I calculated the electron–phonon coupling constant and lattice parameter a of 9 crystals of space group Pm-3n with PBEsol, using the unnamed plane-wave code, and the values are collected below.

| crystal | electron–phonon coupling λ | a (Å) |
|---|---|---|
| Ta | 0.639 | 5.252 |
| Ta3Pd | 1.159 | 5.135 |
| Nb3Os | 0.548 | 5.111 |
| Mo3Sn | 0.445 | 5.064 |
| GaMo3 | 0.437 | 4.912 |
| Zr3Au | 0.725 | 5.449 |
| AgMo3 | 0.606 | 4.985 |
| Mo3Si | 0.408 | 4.860 |
| V3Co | 0.292 | 4.590 |

Most crystals with a larger electron–phonon coupling constant also have a larger lattice parameter a. An exception to this tendency: Ta3Pd has an electron–phonon coupling constant of 1.159, above the 0.639 of Ta, but its lattice parameter a (5.135 Å) is smaller than that of Ta (5.252 Å). The largest lattice parameter a I found is that of Zr3Au (5.449 Å). The smallest lattice parameter a is that of V3Co (4.590 Å).